**Crystals of space group P422: lattice parameter c and formation energy**

Listed below are 9 crystals of space group P422 together with their lattice parameter c and formation energy. All values were obtained from PBEsol calculations performed in the unnamed plane-wave code.

| crystal | c (Å) | formation energy (eV/atom) |
|---|---|---|
| V2BiSbO8 | 4.785 | -1.9120 |
| Ta8Ni3Pt | 4.880 | -0.3015 |
| Ta8B3C | 4.884 | -0.4717 |
| Al8Cu2PtIr | 4.936 | -0.4462 |
| Ta8BC3 | 4.972 | -0.2867 |
| Ta8NiPt3 | 5.050 | -0.3853 |
| TaNbS8 | 6.089 | -0.6814 |
| TaNbSe8 | 6.359 | -0.5680 |
| TaNbTe8 | 6.781 | -0.3052 |

Values of the formation energy lie between -1.9120 eV/atom, for V2BiSbO8, and -0.2867 eV/atom, for Ta8BC3. The lattice parameter c does not follow the formation energy in any evident way within this set. Moving down the group gives a formation energy that increases without exception: TaNbS8 -0.6814 eV/atom, TaNbSe8 -0.5680 eV/atom, TaNbTe8 -0.3052 eV/atom. Ta8Ni3Pt and TaNbTe8 have nearly the same formation energy (-0.3015 eV/atom and -0.3052 eV/atom) but clearly different values of the lattice parameter c (4.880 Å and 6.781 Å).